Crystals that contain iodine: volume per atom, density and formation energy

We look at 14 crystals that contain iodine. The table gives their volume per atom, density and formation energy. The values were calculated in UPET with PET-MAD-S 1.6.

\begin{tabular}{lrrr}
\hline
crystal & volume per atom (Å³) & density (g/cm³) & formation energy (eV/atom) \\
\hline
Ta2Se8I (I422) & 27.843 & 6.08 & -0.621 \\
KAgI2 (P-3m1) & 35.187 & 4.73 & -1.078 \\
Mg2AlTlI8 (Cmmm) & 38.175 & 4.70 & -0.987 \\
BaMgI2F2 (Cm) & 27.547 & 4.56 & -2.854 \\
CsRbSnI5Br (Imm2) & 42.888 & 4.52 & -1.260 \\
RbI3 (I4/mmm) & 43.325 & 4.47 & -0.880 \\
Li2I3 (R-3c) & 30.286 & 4.33 & -1.100 \\
Li4PbSe2I2 (P4/mmm) & 27.798 & 4.29 & -1.189 \\
Cs2TeI3Cl3 (Fmm2) & 40.174 & 4.04 & -1.313 \\
Na2SnPbI6 (P4/mmm) & 48.723 & 3.86 & -0.888 \\
CaI2 (rutile) & 42.629 & 3.82 & -1.986 \\
Ca2AsI (R-3m) & 31.086 & 3.77 & -1.708 \\
ZnAl2P2I2 (P1) & 27.545 & 3.75 & -0.464 \\
Na4PI2N (P3m1) & 25.838 & 3.14 & -0.851 \\
\hline
\end{tabular}

The density ranges from 3.14 g/cm³ for Na4PI2N to 6.08 g/cm³ for Ta2Se8I. The volume per atom and the density show no clear relation in this table. Density is the mean atomic mass divided by the volume per atom. With the mass in u and the volume in Å³, multiply by 1.6605 to get g/cm³. Ta2Se8I and Li4PbSe2I2 are almost alike in volume per atom, with 27.843 Å³ and 27.798 Å³. In density they are clearly apart, with 6.08 g/cm³ and 4.29 g/cm³.